**Table of band gaps for crystals that contain magnesium**

For 13 crystals that contain magnesium, the table gives the band gaps as we calculate them with PBE+D3, using CP2K. The crystal structures come from an earlier relaxation with r2SCAN. We take the mean atomic mass from the formula, not from the calculations.

| crystal | band gap (eV) | mean atomic mass (u) |
|---|---|---|
| Mg3ZnIn2 (Amm2) | 0.000 | 61.3 |
| MgGa2As2 (Cmmm) | 0.000 | 62.7 |
| MgIn (Amm2) | 0.000 | 69.6 |
| Mg3BiAs2P (P-6m2) | 0.000 | 66.1 |
| Mg6Zn5In (Imm2) | 0.000 | 49.0 |
| Mg2ZnCd2HgTe6 (P1) | 0.898 | 108.8 |
| Mg2ZnCd2HgTe6 (C2) | 0.901 | 108.8 |
| Mg2ZnCdO4 (Pm) | 1.196 | 36.3 |
| Mg3Zn2CdO6 (P31m) | 1.283 | 34.3 |
| BaCaMg4P4 (P2/m) | 1.446 | 39.9 |
| MgZnO2 (R-3m) | 2.263 | 30.4 |
| MgGeO3 (R32) | 3.006 | 29.0 |
| MgZnAl4O8 (Cm) | 3.442 | 23.3 |

We see band gap and mean atomic mass move in opposite directions in most rows: a crystal with a larger band gap usually has a lower mean atomic mass. The tendency does not hold for Mg2ZnCd2HgTe6 (C2) and Mg3ZnIn2. Although Mg2ZnCd2HgTe6 (C2) has the larger band gap of the two, 0.901 eV against 0.000 eV, its mean atomic mass of 108.8 u is higher than the 61.3 u of Mg3ZnIn2. The 5 crystals that contain oxygen have a mean band gap of 2.238 eV, the others one of 0.406 eV. These calculations leave open whether every crystal here can be made. Some of them exist only on paper.